**Density of states near the Fermi level, defect formation energy and maximum shift of a host atom across point defects in crystals that contain ruthenium**

The table below lists the density of states near the Fermi level, defect formation energy and maximum shift of a host atom of 8 point defects in crystals that contain ruthenium. All values were calculated with r2SCAN+SOC in the unnamed code.

| crystal | crystal structure | defect | DOS within 0.4 eV of the Fermi level (states/eV per atom) | defect formation energy (eV) | max. shift of a host atom (Å) |
|---|---|---|---|---|---|
| Sc3AuRu2 | P4/mmm | C interstitial, cell of 25 atoms | 0.40 | 0.5 | 0.190 |
| LiZn2Ru | Heusler | Ru-on-Li antisite, cell of 32 atoms | 0.56 | 0.7 | 0.040 |
| Al4Co2CuRu | I4/mmm | Cu-on-Ru antisite, cell of 32 atoms | 0.36 | 1.1 | 0.020 |
| Al3Ru4Mo | I4/mmm | Ru-on-Mo antisite, cell of 32 atoms | 0.54 | 1.6 | 0.012 |
| Al3Rh2Ru | P4/mmm | B interstitial, cell of 25 atoms | 0.23 | 2.3 | 0.488 |
| V15Ru | Pm-3m | V vacancy (site 4 of 4), cell of 31 atoms | 1.33 | 2.7 | 0.168 |
| Nb3Ru | P4/mmm | Ru vacancy, cell of 31 atoms | 0.67 | 3.6 | 0.051 |
| AlRu | CsCl type | Al vacancy, cell of 31 atoms | 0.81 | 4.7 | 0.076 |

There is no discernible relation between the defect formation energy and the maximum shift of a host atom in these data. The maximum shift of a host atom ranges from 0.012 Å for the Ru-on-Mo antisite in Al3Ru4Mo to 0.488 Å for the B interstitial in Al3Rh2Ru. The defect energies are for neutral defects. They refer to atoms exchanged with the pure elements.